# Worked example: band gap, electron affinity and ionisation energy of films that contain antimony

In the table that follows, each of 17 films that contain antimony is listed with its band gap, electron affinity and ionisation energy, as calculated in VASP with HSE06+D3(BJ). We start from structures that had already been relaxed with PBEsol.

| crystal | crystal structure | film | band gap (eV) | electron affinity (eV) | ionisation energy (eV) |
|---|---|---|---|---|---|
| GaInSb2(11-20) | R3m | 6.7 Å | 0.501 | 4.415 | 4.916 |
| Zn2Si2BiSb2As(11-20) | – | 8 Å, Bi at the surface | 0.581 | 4.148 | 4.730 |
| In3SbP2(100) | I-4m2 | 6.5 Å | 0.655 | 4.386 | 5.041 |
| KCdSb(100) | P4/nmm | 11.9 Å | 0.787 | 2.870 | 3.657 |
| In2B2SbP3(11-20) | – | 7 Å, Sb at the surface | 0.986 | 4.047 | 5.033 |
| AlGa2InSb4(11-20) | P3m1 | 6.6 Å | 1.030 | 4.299 | 5.329 |
| In3Sb2P(010) | Imm2 | 13.4 Å | 1.045 | 3.893 | 4.938 |
| Al2Ga3Sb5(100) | Imm2 | 8.7 Å | 1.209 | 3.848 | 5.057 |
| Ga3InSbAs3(010) | Cm | 10.4 Å | 1.257 | 3.959 | 5.216 |
| InSb(10-10) | wurtzite | 8.0 Å | 1.269 | 3.666 | 4.934 |
| Al4GaSb5(100) | Imm2 | 8.7 Å | 1.271 | 3.951 | 5.222 |
| GaInSbP(11-20) | P3m1 | 8.4 Å | 1.730 | 3.609 | 5.339 |
| AlB2Sb2As(11-20) | P3m1 | 3.8 Å | 1.807 | 3.783 | 5.591 |
| Al5Sb2P3(100) | I-4m2 | 4.1 Å | 1.925 | 3.487 | 5.413 |
| AlSb(110) | zinc blende | 4.4 Å | 2.025 | 3.569 | 5.594 |
| Al2In3SbAs4(010) | Cm | 4.3 Å | 2.254 | 3.376 | 5.630 |
| AlGaSbP(11-20) | P3m1 | 4.1 Å | 2.264 | 3.624 | 5.888 |

Of all the crystals in the table, GaInSb2(11-20) has the largest electron affinity, 4.415 eV, and KCdSb(100) the smallest, 2.870 eV. As a rule, though not without exceptions, a larger electron affinity goes together with a smaller band gap in this table. A case that runs against it is Al4GaSb5(100), whose electron affinity of 3.951 eV exceeds the 2.870 eV of KCdSb(100), while its band gap of 1.271 eV is larger than the value for KCdSb(100), 0.787 eV. The crystals InSb(10-10) and AlGaSbP(11-20) have nearly the same electron affinity, 3.666 eV and 3.624 eV, yet their band gap differs clearly: 1.269 eV against 2.264 eV.